### Computed minimum direct gap, volume per atom and density of crystals that contain zirconium

Calculated values of minimum direct gap, volume per atom and density follow for 15 crystals that contain zirconium. Method: AM05. Program: VASP. Note on the mass column: it is taken from the formula and was not calculated.

```
crystal    structure  minimum direct gap (eV)  volume per atom (Å³)  density (g/cm³)  mean atomic mass (u)
ZrTiPb2O6        R3m                      2.8                13.403             8.05                    65
ZrGeSn2O8       Pmm2                      0.9                11.000             6.66                    44
ZrHfTi2O8       Cmm2                      2.4                11.453             5.96                    41
LiZr2BiO6     P4/mmm                      2.4                13.682             6.00                    49
ZrHfGe2O6        R3m                      3.7                14.071             6.03                    51
ZrSnPb2O6     P4/mmm                      2.4                13.856             8.63                    72
Ba2ZrO4       I4/mmm                      3.1                16.680             6.11                    61
Ba2ZrTiO6     P4/mmm                      2.3                13.614             6.22                    51
ZrSnPb2O6      Fm-3m                      2.5                13.831             8.65                    72
ZrHfSn2O6        R3m                      2.7                14.329             6.99                    60
Zr2TiGeO8        I-4                      3.4                10.526             5.67                    36
Ba2ZrSnO6     P4/mmm                      2.6                14.389             6.70                    58
LiZr2AsO6     P4/mmm                      1.0                13.393             4.47                    36
BaSrZr2O6       Pmm2                      3.5                14.457             5.78                    50
ZrSiGe2O8       Cmmm                      2.1                 9.931             5.47                    33
```

The volume per atom ranges from 9.931 Å³ for ZrSiGe2O8 to 16.680 Å³ for Ba2ZrO4. The trend is positive. Crystals whose volume per atom is larger usually show a higher mean atomic mass.

BaSrZr2O6 and ZrTiPb2O6 go against this. BaSrZr2O6 has the larger volume per atom (14.457 Å³ against 13.403 Å³), yet its mean atomic mass is lower: 50 u against 65 u. Mean volume per atom: 11.382 Å³ for the 4 crystals that contain germanium, 13.917 Å³ for the rest. ZrSnPb2O6 (P4/mmm) (13.856 Å³) and Ba2ZrTiO6 (13.614 Å³) are close in volume per atom. Their mean atomic mass values, 72 u and 51 u, are well apart.